# Density of states near the Fermi level and defect formation energy for a set of zirconium vacancies

The following table covers 11 zirconium vacancies. The density of states near the Fermi level and defect formation energy given there were calculated in GPAW with PBEsol.

```
crystal    crystal structure                                              defect  DOS within 0.4 eV of the Fermi level (states/eV per atom)  defect formation energy (eV)
SrZrAs2                 R-3m                        Zr vacancy, cell of 27 atoms                                                       0.42                          5.92
Zr3HfN4                Pm-3m                        Zr vacancy, cell of 31 atoms                                                       0.31                          3.50
ZrMoN2                 P-6m2                        Zr vacancy, cell of 35 atoms                                                       0.29                          1.71
ZrHf2C3                P-3m1                        Zr vacancy, cell of 23 atoms                                                       0.30                          9.73
ZrCuSiP               P4/nmm                        Zr vacancy, cell of 31 atoms                                                       0.26                          4.84
ZrTe                 WC type                        Zr vacancy, cell of 35 atoms                                                       0.43                          0.34
ZrHf3CN3                Pmm2                        Zr vacancy, cell of 31 atoms                                                       0.22                          4.50
ZrHf3C2N2                 Pm                        Zr vacancy, cell of 31 atoms                                                       0.18                          5.79
ScZr2CN2                P3m1  Zr vacancy (next to 3 C and 3 N), cell of 23 atoms                                                       0.25                          7.44
ZrCo2Si2              I4/mmm                        Zr vacancy, cell of 24 atoms                                                       0.55                          4.57
Zr5Al2C3                R-3m          Zr vacancy (site 1 of 3), cell of 29 atoms                                                       0.43                          8.14
```

In this table, the density of states near the Fermi level and the defect formation energy do not appear to be related in any clear way. For clarity, the defects carry no charge, and the energies assume that atoms are exchanged with the pure elements.